In this section we look at 6 crystals of space group R-3m that contain chlorine, whose density, lattice parameter a and effective hole mass were calculated with r2SCAN+D3(BJ) in VASP and are given in the table below.

```
crystal     density (g/cm³)  a (Å)  hole mass (mₑ)
ZrNCl                   4.5   3.60            0.96
MgCl2                   2.4   3.61            1.27
LiAuCl2                 6.1   3.66            0.89
LiAgCl2                 4.2   3.69            1.01
La2SeCl2F2              4.9   4.19            1.00
La2GeCl2                4.6   4.36            0.88
```

The effective hole mass is largest for MgCl2, where it reaches 1.27 mₑ, and smallest for La2GeCl2, where it comes to 0.88 mₑ. In most cases, a crystal with a higher density has a smaller effective hole mass, though this should be read as a tendency rather than a strict rule. Looking closely, LiAuCl2 and La2GeCl2 do not fit the pattern. The density is 6.1 g/cm³ for LiAuCl2 and 4.6 g/cm³ for La2GeCl2, while the effective hole mass is 0.89 mₑ for LiAuCl2 and 0.88 mₑ for La2GeCl2, so the effective hole mass of LiAuCl2 is larger.